Calculated maximum zone-centre phonon frequency without LO shift and lattice parameter a for crystals of space group F-43m that contain lead

Below are calculated maximum zone-centre phonon frequency without LO shift and lattice parameter a for 7 crystals of space group F-43m that contain lead. Method: PBEsol, program: GPAW 26.7.0.

```
crystal     max. phonon at Γ, no LO shift (cm⁻¹)  a (Å)
Si7PbC8                                    810.0   8.95
MgAl4PbO8                                  795.2   8.45
KBaNbPbO6                                  783.8   8.26
SrZrTiPbO6                                 831.8   8.03
CaLiPb2                                    216.5   7.61
Na2InPb                                    157.7   7.52
Li2AgPb                                    318.1   6.63
```

The highest maximum zone-centre phonon frequency without LO shift belongs to SrZrTiPbO6 (831.8 cm⁻¹), the lowest to Na2InPb (157.7 cm⁻¹). On the whole, maximum zone-centre phonon frequency without LO shift goes up with lattice parameter a: where the lattice parameter a is larger, the maximum zone-centre phonon frequency without LO shift tends to be higher too.

MgAl4PbO8 and SrZrTiPbO6 go against this. MgAl4PbO8 has the larger lattice parameter a of the two (8.45 Å against 8.03 Å), yet its maximum zone-centre phonon frequency without LO shift is lower: 795.2 cm⁻¹ against 831.8 cm⁻¹. Splitting the table: 3 crystals contain oxygen, and their mean maximum zone-centre phonon frequency without LO shift is 803.6 cm⁻¹, against 375.6 cm⁻¹ for the remaining ones.